In the following table, 13 crystals of space group P3m1 are compared by their minimum optical phonon frequency, transverse speed of sound and elastic constant C13, as calculated with PET-OMat-S in UPET. No calculation is involved in the mean atomic mass, which is obtained from the formula of each crystal.

| crystal | mean atomic mass (u) | min. optical phonon at Γ (cm⁻¹) | transverse speed of sound (km/s) | C13 (GPa) |
|---|---|---|---|---|
| TaMo2CN2 | 68.81 | 131.19 | 4.17 | 194.46 |
| TiNb2MoN4 | 48.21 | 121.17 | 5.11 | 168.69 |
| Ga3CoCu | 66.33 | 117.11 | 2.79 | 56.15 |
| Co4NiRh | 66.22 | 71.37 | 3.29 | 83.03 |
| TiCrWN3 | 54.29 | 63.58 | 3.12 | 225.50 |
| InNi3AgBi | 101.29 | 56.70 | 1.55 | 72.57 |
| Ag2RhIr | 127.72 | 52.66 | 2.11 | 90.76 |
| TaWN | 126.27 | 51.42 | 1.43 | 262.90 |
| Zn2Be2SeS3 | 40.49 | 50.43 | 3.22 | 40.57 |
| Zn2CdHgO4 | 63.47 | 25.58 | 1.88 | 78.24 |
| Mg3Zn2CdSe6 | 65.83 | 25.45 | 2.09 | 30.58 |
| Pb4TeSeS2 | 137.44 | 22.46 | 1.05 | 18.61 |
| Hg3Te2S | 148.17 | 18.58 | 1.33 | 24.61 |

Across the table, the minimum optical phonon frequency is usually higher where the transverse speed of sound is higher. Compared with InNi3AgBi, Zn2Be2SeS3 has a higher transverse speed of sound (3.22 km/s versus 1.55 km/s) but a lower minimum optical phonon frequency (50.43 cm⁻¹ versus 56.70 cm⁻¹), contrary to the general pattern.